The table lists the calculated minimum direct gap and ionisation energy of 6 films with (110) faces, obtained with HSEsol in the unnamed plane-wave code. The calculations use structures relaxed earlier with r2SCAN.

| crystal | crystal structure | film | minimum direct gap (eV) | ionisation energy (eV) |
|---|---|---|---|---|
| LaNiBi(110) | half-Heusler | 4.7 Å | 1.035 | 3.47 |
| CdGeAs2(110) | I-42d | 8.4 Å | 1.431 | 5.42 |
| InAgSe2(110) | I-42d | 13.1 Å | 1.615 | 6.22 |
| ThSiO4(110) | I4_1/amd | 10.1 Å | 5.762 | 8.10 |
| ThCl4(110) | I4_1/amd | 14.9 Å | 5.270 | 9.14 |
| K2SiF6(110) | Fm-3m | 11.4 Å | 8.974 | 9.95 |

Of the crystals listed, K2SiF6(110) has the highest ionisation energy (9.95 eV) and LaNiBi(110) the lowest ionisation energy (3.47 eV). Minimum direct gap and ionisation energy tend to rise together, a larger minimum direct gap mostly going with a higher ionisation energy. ThSiO4(110) departs from this: its minimum direct gap is larger than that of ThCl4(110) (5.762 eV against 5.270 eV), yet its ionisation energy is lower (8.10 eV against 9.14 eV).